Calculations with PBE in CP2K gave band gaps for 12 crystals that contain selenium, as tabulated below. The calculations used structures previously relaxed with PBEsol. Mean atomic mass is taken from the formula and is not an output of the calculations.

| crystal | band gap (eV) | mean atomic mass (u) |
|---|---|---|
| Zn3Te2Se (Imm2) | 1.090 | 88.4 |
| W3SeO12 (Pmm2) | 0.731 | 51.4 |
| Ge2TeSe (R3m) | 0.417 | 88.0 |
| SnSeS (Imma) | 0.363 | 76.6 |
| Mg3Zn3SeS5 (P3m1) | 0.263 | 42.4 |
| Ge4Sn2Te3Se3 (Cm) | 0.244 | 95.6 |
| GaTlTeSe (Ima2) | 0.203 | 120.2 |
| MoSe2O9 (Cmmm) | 0.000 | 33.2 |
| Zr2Pb3Se7 (I4/mmm) | 0.000 | 113.1 |
| CsLiNb2Se6 (R32) | 0.000 | 79.9 |
| CrNiSe2 (P-3m1) | 0.000 | 67.2 |
| TaPbSeO3 (Amm2) | 0.000 | 85.9 |

In this table, band gap and mean atomic mass show no clear relation.